Crystals that contain aluminium: effective hole mass and band gap

For 11 crystals that contain aluminium, the effective hole mass and band gap given here were computed at the LDA level using GPAW 26.7.0. Structural relaxation was carried out beforehand with r2SCAN, and the resulting structures were used without further change.

```
crystal     structure  hole mass (mₑ)  band gap (eV)
YAlN2            P3m1            1.72          1.765
Al2TeS2        I4_1md            1.57          2.584
AlGa3O6            R3            1.44          3.437
YAlO3            R-3c            0.94          4.959
GaAl3N4            Cm            0.70          3.629
Ga3AlN4          P3m1            0.64          2.434
GaAlN2         Pca2_1            0.63          3.138
Sc3Al2InN6         C2            0.53          1.212
AlGa2P3            Cm            0.24          1.526
AlTlCdTe4         I-4            0.18          0.541
AlGa4As5          R3m            0.08          0.478
```

- A larger band gap usually goes with a larger effective hole mass in this table.
- One departure concerns GaAl3N4 and YAlN2. The band gap is 3.629 eV for GaAl3N4 and 1.765 eV for YAlN2, while the effective hole mass is 0.70 mₑ and 1.72 mₑ respectively, so the effective hole mass of GaAl3N4 is smaller despite the larger band gap.
- The effective hole masses range from 0.08 mₑ for AlGa4As5 to 1.72 mₑ for YAlN2.

The band gaps obtained with LDA are, as a rule, smaller than measured band gaps.